This table gives the elastic constant C33, density and basal-plane phonon-limited resistivity at 300 K of 10 crystals that contain tungsten as calculated with PBEsol in the unnamed code.

```
crystal  structure  C33 (GPa)  density (g/cm³)  basal-plane phonon-limited resistivity at 300 K (μΩ cm)
Ti2InW      P4/mmm      182.7             9.63                                                     30.8
ZrAl6W      P4/mmm      263.7             5.70                                                     44.1
ZrAlWC       P-6m2      285.6             8.84                                                     55.2
Nb3W5          R32      324.6            14.99                                                     49.0
WMoGe          R3m      389.3            12.52                                                     52.8
W2P3         P-6m2      458.5             9.95                                                     25.8
TaAl2W5      P-4m2      495.2            15.50                                                     25.6
TaWC          P3m1      548.8            16.14                                                     11.7
Ta3W2N5      P-6m2      757.3            15.65                                                     89.1
TiW2CN2      P-6m2      868.8            12.71                                                     16.5
```

The highest density in this set belongs to TaWC (16.14 g/cm³) and the lowest to ZrAl6W (5.70 g/cm³). In most pairs of crystals, the one with the higher elastic constant C33 also has the higher density. The tendency does not hold for W2P3 compared with Nb3W5. With 458.5 GPa its elastic constant C33 is higher than the 324.6 GPa of Nb3W5, while its density of 9.95 g/cm³ is lower than 14.99 g/cm³. Splitting the table into the 3 crystals that contain tantalum and the rest gives mean density values of 15.76 g/cm³ and 10.62 g/cm³.